### Calculated maximum atomic spin moment and volume per atom of crystals that contain manganese

For each of 8 crystals that contain manganese, the table records the maximum atomic spin moment and volume per atom as calculated with optB86b-vdW in VASP 6.6.1.

```json
[
  {"crystal": "MnFeNi6 (P4/mmm)", "max. spin moment of an atom (μB)": 3.231, "volume per atom (Å³)": 10.94},
  {"crystal": "Mn3Pt (Cu3Au type)", "max. spin moment of an atom (μB)": 0.625, "volume per atom (Å³)": 11.80},
  {"crystal": "MnGaPd2 (Heusler)", "max. spin moment of an atom (μB)": 3.743, "volume per atom (Å³)": 14.45},
  {"crystal": "MnPt (CsCl type)", "max. spin moment of an atom (μB)": 3.841, "volume per atom (Å³)": 14.86},
  {"crystal": "MnNi4Ge3 (Im-3m)", "max. spin moment of an atom (μB)": 3.349, "volume per atom (Å³)": 12.30},
  {"crystal": "MnNi2Si (Heusler)", "max. spin moment of an atom (μB)": 3.213, "volume per atom (Å³)": 11.31},
  {"crystal": "Mn2Ni (P4/nmm)", "max. spin moment of an atom (μB)": 0.947, "volume per atom (Å³)": 10.56},
  {"crystal": "MnGaPt (P6_3/mmc)", "max. spin moment of an atom (μB)": 3.298, "volume per atom (Å³)": 14.50}
]
```

There is a general tendency for the maximum atomic spin moment to be larger in crystals with a larger volume per atom. One exception is Mn3Pt: its volume per atom of 11.80 Å³ is larger than the 10.94 Å³ of MnFeNi6, but its maximum atomic spin moment, 0.625 μB, is smaller than that of MnFeNi6, 3.231 μB. A mean volume per atom of 11.28 Å³ is found for the 4 crystals that contain nickel, and one of 13.90 Å³ for the remainder.